On the densities of states near the Fermi level of crystals of three elements

We consider here 9 crystals of three elements, whose densities of states near the Fermi level were computed with WC in GPAW 26.7.0 and are listed in the table that follows. All structures had been relaxed beforehand at the PBE level. The mean atomic mass is not a result of the calculations but follows directly from the chemical formula.

\begin{tabular}{lrrr}
\hline
crystal & structure & DOS within 0.2 eV of the Fermi level (states/eV per atom) & mean atomic mass (u) \\
\hline
ZrWTe8 & P422 & 0.31 & 130 \\
Ta3AgW4 & Pm & 0.72 & 173 \\
CoPdSi2 & P2\_1 & 0.44 & 55 \\
Ta6AlSb & Pm-3 & 1.18 & 154 \\
BiAsO4 & P-4m2 & 0.51 & 58 \\
Zn2CrTe3 & Imm2 & 0.42 & 94 \\
TaAl6W & C2/m & 0.41 & 66 \\
Cu3SeC & Amm2 & 0.49 & 56 \\
TaSiC2 & P6\_3mc & 0.35 & 58 \\
\hline
\end{tabular}

As far as these crystals are concerned, the mean atomic mass and the density of states near the Fermi level seem to vary independently. The 4 crystals that contain tantalum have a mean density of states near the Fermi level of 0.66 states/eV per atom, the remainder one of 0.43 states/eV per atom. At 1.18 states/eV per atom, the density of states near the Fermi level of Ta6AlSb is the highest in the table, whereas that of ZrWTe8, at 0.31 states/eV per atom, is the lowest.